Calculated maximum atomic spin moment and maximum gap near the Fermi level of point defects in crystals that contain oxygen

The table covers 8 point defects in crystals that contain oxygen. Each row gives the maximum atomic spin moment and maximum gap near the Fermi level as calculated with RPBE in Quantum ESPRESSO. All geometries come from an earlier relaxation with PBEsol.

| crystal | crystal structure | defect | max. spin moment of an atom (μB) | max. gap near the Fermi level (eV) |
|---|---|---|---|---|
| MgZnCdO3 | P3m1 | Cd vacancy, cell of 23 atoms | 0.246 | 1.6 |
| MgTiO3 | C2/m | P-doped, cell of 30 atoms | 0.243 | 1.5 |
| HfSiO4 | I4_1/a | H interstitial, cell of 25 atoms | 0.136 | 4.9 |
| AlGaO3 | R32 | F interstitial, cell of 41 atoms | 0.240 | 3.8 |
| TaNbO5 | Pmm2 | 10% N | 0.690 | 0.3 |
| InCuO2 | R-3m | O interstitial, cell of 29 atoms | 0.428 | 0.3 |
| Zr3HfO8 | Amm2 | Nb-doped, cell of 24 atoms | 0.450 | 3.4 |
| LaYNb2O8 | C2 | 12.5% P | 0.350 | 0.8 |

The maximum atomic spin moment and the maximum gap near the Fermi level tend to move in opposite directions in this table. Nb-doped Zr3HfO8 and P-doped MgTiO3 go against this: the maximum atomic spin moment of Nb-doped Zr3HfO8 is larger (0.450 μB against 0.243 μB), yet its maximum gap near the Fermi level is larger (3.4 eV against 1.5 eV). A close match in maximum atomic spin moment does not mean a close maximum gap near the Fermi level. P-doped MgTiO3 and the F interstitial in AlGaO3 have 0.243 μB and 0.240 μB, but 1.5 eV and 3.8 eV.